### Crystals of space group P4/mmm that contain fluorine and their minimum direct gaps

The table below covers 6 crystals of space group P4/mmm that contain fluorine. The minimum direct gaps in it were calculated with PBE+D3(BJ), using CP2K. The structures weren't relaxed again. They had been relaxed with PBEsol before. The mean atomic mass is set by the formula alone, and the calculations don't enter into it.

```
crystal  mean atomic mass (u)  minimum direct gap (eV)
Ag4Cl3F                    70                    2.022
SrPbF4                     62                    4.917
SrCdF4                     46                    4.313
SrZnF4                     38                    4.264
SrCaF4                     34                    7.102
SrMgF4                     31                    6.015
```

There's a tendency here in the other direction. Where the minimum direct gap is larger, the mean atomic mass is usually lower. Not every crystal fits, though. SrPbF4 has a minimum direct gap of 4.917 eV against 4.264 eV for SrZnF4, but its mean atomic mass, at 62 u, is higher than the 38 u of SrZnF4. For minimum direct gap, the two ends are SrCaF4 at 7.102 eV and Ag4Cl3F at 2.022 eV.